For this part of the report we calculated the mean nearest-neighbour distance and density of 10 crystals that contain antimony using PET-OMat-S in UPET, and the results are collected in the table. Unlike the other columns, the mean atomic mass is taken from the formula and not from the calculations.

```
crystal            mean atomic mass (u)  mean nearest-neighbour distance (Å)  density (g/cm³)
BSbP2 (P3m1)                       48.6                                 2.16             4.25
Mg2SbCl (P3m1)                     51.5                                 2.63             3.06
B3Sb2As (Imm2)                     58.5                                 2.15             5.77
VPb2SbO6 (Amm2)                    68.3                                 1.95             5.92
Ga4SbAs3 (P-43m)                   78.2                                 2.53             5.12
Al3In2Sb3As2 (Cm)                  82.6                                 2.62             4.64
AlGa5Sb5As (Pmm2)                  88.3                                 2.65             5.07
AlGa5Sb6 (R3)                      92.2                                 2.69             5.09
Al2BiSb (P-4m2)                    96.2                                 2.73             5.02
La2MnSb4 (P-4m2)                  117.1                                 3.00             6.66
```

Looking at the mean nearest-neighbour distance, the two ends are La2MnSb4 (3.00 Å) and VPb2SbO6 (1.95 Å). When we compare the mean atomic mass with the mean nearest-neighbour distance, we see that a higher mean atomic mass usually comes with a larger mean nearest-neighbour distance. One case that goes against this is VPb2SbO6 compared with BSbP2. With a mean atomic mass of 68.3 u against 48.6 u, VPb2SbO6 has the higher mean atomic mass, but its mean nearest-neighbour distance of 1.95 Å is smaller than the 2.16 Å of BSbP2. One limitation is that calculations like this say nothing about whether each crystal can be made. Some are so far only on paper.